Calculations with PBEsol in VASP supplied the linear thermal expansion coefficient at 300 K, Poisson's ratio and mean nearest-neighbour distance shown here for 13 crystals with the antifluorite structure.

| crystal | linear thermal expansion at 300 K (×10⁻⁶/K) | Poisson's ratio | mean nearest-neighbour distance (Å) |
|---|---|---|---|
| Al2Pt | 8.17 | 0.363 | 2.553 |
| K2Te | 27.62 | 0.290 | 3.507 |
| Ga2Pd | 12.02 | 0.419 | 2.555 |
| Na2O | 26.51 | 0.229 | 2.394 |
| Rb2Te | 28.09 | 0.306 | 3.654 |
| Li2Se | 23.31 | 0.196 | 2.575 |
| Na2Te | 26.82 | 0.260 | 3.134 |
| Rh2P | 7.12 | 0.333 | 2.374 |
| Mg2Si | 14.03 | 0.178 | 2.739 |
| In2Pt | 11.31 | 0.370 | 2.760 |
| Mg2Ge | 15.39 | 0.178 | 2.754 |
| Be2B | 8.00 | 0.193 | 1.973 |
| Al2Cu | 11.82 | 0.261 | 2.481 |

Rb2Te has the largest mean nearest-neighbour distance in the table, at 3.654 Å, and Be2B the smallest, at 1.973 Å. Sorting by mean nearest-neighbour distance shows a tendency: the larger the mean nearest-neighbour distance, the larger the linear thermal expansion coefficient at 300 K, with some departures.

For In2Pt (mean nearest-neighbour distance 2.760 Å, linear thermal expansion coefficient at 300 K 11.31 ×10⁻⁶/K) and Na2O (mean nearest-neighbour distance 2.394 Å, linear thermal expansion coefficient at 300 K 26.51 ×10⁻⁶/K), the tendency fails: the larger mean nearest-neighbour distance belongs to In2Pt, yet its linear thermal expansion coefficient at 300 K is smaller. Ga2Pd and Li2Se have nearly the same mean nearest-neighbour distance (2.555 Å and 2.575 Å) but clearly different linear thermal expansion coefficient at 300 K: 12.02 ×10⁻⁶/K against 23.31 ×10⁻⁶/K.